The table below lists the minimum direct gaps of 12 crystals that contain antimony, as calculated with LDA in GPAW 26.7.0. Before the present calculations, all structures were relaxed with PBEsol. Of the quantities listed, only the mean atomic mass is obtained from the formula rather than from the calculations.

```
crystal       structure  mean atomic mass (u)  minimum direct gap (eV)
Li3SbO4          Pmn2_1                  25.8                     2.70
KSbF6             Fm-3m                  34.4                     5.28
Na6BiSbO8            P2                  37.3                     1.33
NaBeSb         P6_3/mmc                  51.3                     1.68
CsKAgSbCl6       P4/nmm                  61.4                     1.96
CaMg2Sb2          P-3m1                  66.4                     1.30
Al2GaInSbAs3       P2_1                  73.1                     0.52
AlIn2SbP2         I-4m2                  73.4                     0.29
K2SrCdSb2        Pmc2_1                  87.0                     0.18
RbMnSb           P4/nmm                  87.4                     0.54
InAlSb2           P-4m2                  96.3                     0.35
Ba2InSbSe5       Cmc2_1                 100.7                     1.10
```

Of the crystals listed, KSbF6 has the largest minimum direct gap, 5.28 eV, and K2SrCdSb2 the smallest, 0.18 eV. In general, a higher mean atomic mass goes together with a smaller minimum direct gap. Compare Ba2InSbSe5 with AlIn2SbP2. The mean atomic mass is higher for Ba2InSbSe5 (100.7 u, against 73.4 u), while the minimum direct gap of Ba2InSbSe5 is larger (1.10 eV, against 0.29 eV). Comparing CsKAgSbCl6 with Na6BiSbO8 yields one more exception: the mean atomic mass is higher for CsKAgSbCl6 (61.4 u) than for Na6BiSbO8 (37.3 u), but the minimum direct gap of CsKAgSbCl6 (1.96 eV) is larger than that of Na6BiSbO8 (1.33 eV). A mean minimum direct gap of 0.39 eV is found for the 3 crystals that contain aluminium, compared with 1.79 eV for the rest.